# Distance to the site's neighbours and change in volume per atom in a set of point defects in crystals that contain sulfur

GPAW was used with rSCAN for all entries. The table holds distance to the site's neighbours and change in volume per atom. It covers 11 point defects in crystals that contain sulfur.

\begin{tabular}{lrrrr}
\hline
crystal & crystal structure & defect & mean distance to neighbours (Å) & change in volume (\%) \\
\hline
LiGaS2 & R3m & 12.5\% Br & 2.71 & 7.43 \\
TiSn3S8 & R-3m & 12.5\% I & 3.03 & 7.64 \\
Co3S4 & Fd-3m & 12.5\% Te & 2.46 & 4.48 \\
Cd2SeS & P3m1 & 25\% Ga & 2.51 & -2.03 \\
TaCu3S4 & P-43m & 25\% Cl & 2.90 & 3.51 \\
Li3NbS4 & P-43m & 16.7\% Ga & 2.70 & 5.98 \\
ZnCd2HgS4 & P3m1 & 25\% As & 2.62 & 1.47 \\
ZnS & P6\_3mc & 25\% Sb & 2.79 & 9.81 \\
Zn2SeS & P3m1 & 25\% Li & 2.47 & 1.34 \\
CdS & rock salt & 12.5\% Lu & 2.72 & 1.62 \\
Mg2Zn3CdS6 & P3m1 & 16.7\% P & 2.40 & 0.29 \\
\hline
\end{tabular}

The top value of the change in volume per atom belongs to ZnS with 25% Sb: 9.81 %. The bottom value belongs to Cd2SeS with 25% Ga: -2.03 %. There is a trend here. Where the change in volume per atom is larger, the distance to the site's neighbours is mostly larger as well. Not every pair fits. LiGaS2 with 12.5% Br has the larger change in volume per atom, 7.43 % compared with 3.51 % for TaCu3S4 with 25% Cl. Its distance to the site's neighbours, 2.71 Å, is smaller than the 2.90 Å of TaCu3S4 with 25% Cl. Group the crystals by whether they contain cadmium. The 4 that do average 0.34 % in change in volume per atom. The others average 5.74 %.